Each row of the table is one of 6 crystals of two elements, and the columns give its maximum zone-centre phonon frequency without LO shift, electron–phonon coupling constant, phonon-limited resistivity at 300 K and bulk modulus. The numbers were calculated in the unnamed code with r2SCAN.

| crystal | structure | max. phonon at Γ, no LO shift (cm⁻¹) | electron–phonon coupling λ | resistivity from phonons at 300 K (μΩ cm) | bulk modulus (GPa) |
|---|---|---|---|---|---|
| NbMo2 | I4/mmm | 266.10 | 0.2 | 4.52 | 239.60 |
| ZrB2 | P6/mmm | 776.33 | 0.1 | 5.19 | 243.01 |
| NbW | Cmmm | 230.41 | 0.3 | 5.30 | 244.29 |
| NbMo3 | P4/mmm | 270.34 | 0.3 | 4.57 | 248.43 |
| NbB2 | P6/mmm | 797.36 | 0.8 | 9.85 | 296.12 |
| NbIr3 | Cu3Au type | 169.03 | 0.2 | 7.75 | 338.67 |

Of the crystals listed, NbIr3 has the highest bulk modulus (338.67 GPa) and NbMo2 the lowest (239.60 GPa). As a rule, the bulk modulus is higher where the phonon-limited resistivity at 300 K is higher. This is a tendency, not a strict law. ZrB2 and NbMo3 are an example where the tendency fails: the phonon-limited resistivity at 300 K of ZrB2 is higher (5.19 μΩ cm against 4.57 μΩ cm), and still its bulk modulus, 243.01 GPa, is lower than the 248.43 GPa found for NbMo3.